We calculate the band gap, electron affinity and ionisation energy of 14 films that contain phosphorus with r2SCAN, using GPAW 26.7.0, and collect the values in the table below. The crystal structures come from an earlier relaxation with PBEsol.

| crystal | crystal structure | film | band gap (eV) | electron affinity (eV) | ionisation energy (eV) |
|---|---|---|---|---|---|
| BP(110) | zinc blende | 8.0 Å | 0.799 | 5.1 | 5.880 |
| GaInP2(11-20) | R3m | 4.0 Å | 2.127 | 3.6 | 5.745 |
| Al2Ga3AsP4(010) | Cm | 7.8 Å | 1.520 | 4.2 | 5.718 |
| Al3As2P(11-20) | P3m1 | 5.9 Å | 0.542 | 5.1 | 5.646 |
| AlGaPN(11-20) | P3m1 | 5.3 Å | 1.411 | 4.2 | 5.627 |
| GaIn4P5(100) | Imm2 | 8.2 Å | 1.555 | 3.9 | 5.486 |
| GaInAsP(11-20) | P3m1 | 8.1 Å | 1.730 | 3.7 | 5.451 |
| InP(110) | zinc blende | 18.7 Å | 1.359 | 4.0 | 5.407 |
| In3As2P(11-20) | P3m1 | 4.2 Å | 1.873 | 3.5 | 5.392 |
| AlGaSbP(11-20) | P3m1 | 8.2 Å | 1.468 | 3.8 | 5.283 |
| YInP2(110) | – | 8 Å, Y at the surface | 0.814 | 3.8 | 4.580 |
| BaLiGaP2(100) | I-4m2 | 7.9 Å | 0.150 | 3.8 | 3.916 |
| SrCaPBr(110) | P4/mmm | 6.1 Å | 1.299 | 2.3 | 3.647 |
| RbBa2PCl2(11-20) | P-6m2 | 8.9 Å | 1.264 | 1.5 | 2.729 |

The table shows a general tendency for the ionisation energy to increase along with the electron affinity, although not in every case. InP(110) and GaInP2(11-20) go against this tendency: InP(110) has the larger electron affinity (4.0 eV against 3.6 eV), yet its ionisation energy is lower (5.407 eV against 5.745 eV).